The volume per atom and net spin moment per atom in this table rest on calculations with PBE in VASP 6.6.1 and cover 12 crystals of space group F-43m. The mean atomic mass does not come from the calculations. It follows from the formula.

```
crystal	mean atomic mass (u)	volume per atom (Å³)	net moment per atom (μB)
La4MgMn	105.8	30.9	0.220
La4CdCo	121.2	29.3	0.000
CuSO4	26.6	20.5	0.167
Cr4AlCuS8	39.6	17.6	0.857
BaSrDyTaO6	66.4	15.3	0.500
Al13Fe4Si4	32.7	14.8	0.000
MnCoNiPb	94.9	14.7	1.317
Zn13Fe4Si4	56.5	14.6	0.000
BaSrHfRuO6	60.1	13.5	0.200
CoNi2Sn	73.8	13.1	0.306
SrNdTaZnO6	57.4	13.0	0.300
TaCo4W	100.1	12.3	0.189
```

Knowing the net spin moment per atom of a crystal here says little about its mean atomic mass.